**Outward shift of the neighbours and maximum atomic spin moment of point defects in crystals that contain iron**

12 point defects in crystals that contain iron listed. Their outward shift of the neighbours and maximum atomic spin moment were calculated with PBE, run in the unnamed plane-wave code.

| crystal | crystal structure | defect | mean outward shift of neighbours (Å) | max. spin moment of an atom (μB) |
|---|---|---|---|---|
| Na2FeO4 | Cmcm | O vacancy (4-fold site), cell of 27 atoms | 0.352 | 1.41 |
| TiFeB2 | Pmn2_1 | Fe-on-Ti antisite, cell of 32 atoms | −0.038 | 1.84 |
| Fe3Ge | Cu3Au type | Ge-on-Fe antisite, cell of 32 atoms | 0.027 | 2.34 |
| FeCoNi | P3m1 | Ni-on-Fe antisite, cell of 27 atoms | −0.009 | 2.56 |
| MnFeNi | I4mm | Ni-on-Mn antisite, cell of 54 atoms | −0.011 | 2.62 |
| Fe4CoNi3 | Cmmm | Ni vacancy (next to 2 Co, 8 Fe and 2 Ni), cell of 31 atoms | −0.018 | 2.70 |
| Fe2Ni | I4/mmm | Fe vacancy, cell of 26 atoms | −0.036 | 2.76 |
| Fe4Co3Ni | Im-3m | Ni vacancy, cell of 31 atoms | −0.117 | 2.84 |
| Fe7Co6Ni | P2/m | Co vacancy (site 2 of 3), cell of 27 atoms | −0.086 | 2.85 |
| FePt | R-3m | Fe vacancy, cell of 31 atoms | −0.008 | 2.98 |
| FePt3 | P4/mmm | Fe vacancy, cell of 31 atoms | −0.014 | 3.37 |
| FeBiSO2 | P4mm | Bi-on-Fe antisite, cell of 30 atoms | 0.232 | 3.38 |

The maximum atomic spin moment of the Bi-on-Fe antisite in FeBiSO2 is the largest here, 3.38 μB. That of the O vacancy in Na2FeO4 is the smallest, 1.41 μB. Maximum atomic spin moment shows no clear dependence on outward shift of the neighbours in these rows.